## Calculated formation energies of crystals of three elements

This table covers 13 crystals of three elements. Their formation energies were calculated with PBEsol using VASP 6.6.1. Being fixed by the formula, the mean atomic mass is listed for reference and was not calculated.

| crystal | structure | mean atomic mass (u) | formation energy (eV/atom) |
|---|---|---|---|
| Al2GaP3 | Cc | 36.1 | -0.51 |
| Co3Ni2Si10 | I4/mmm | 38.3 | -0.57 |
| ZrV3Si8 | Cm | 39.1 | -0.43 |
| SiGe5C2 | P3m1 | 51.9 | 0.51 |
| MgCu2Ge | Heusler | 56.0 | -0.04 |
| NaSiSn | P4/nmm | 56.6 | 0.07 |
| GaInP2 | Pmmn | 61.6 | 0.01 |
| Nb2AsP | P-6m2 | 72.9 | -0.92 |
| LaFeSi | P4/nmm | 74.3 | -0.64 |
| W2MoN3 | Imm2 | 84.3 | -0.39 |
| TiNbRu4 | F-43m | 90.8 | -0.08 |
| Co2NiIr | P-6m2 | 92.2 | 0.08 |
| TlCuI3 | P6_3/mmc | 129.7 | -0.40 |

The formation energy ranges from -0.92 eV/atom for Nb2AsP to 0.51 eV/atom for SiGe5C2. No clear relation between mean atomic mass and formation energy appears in this table.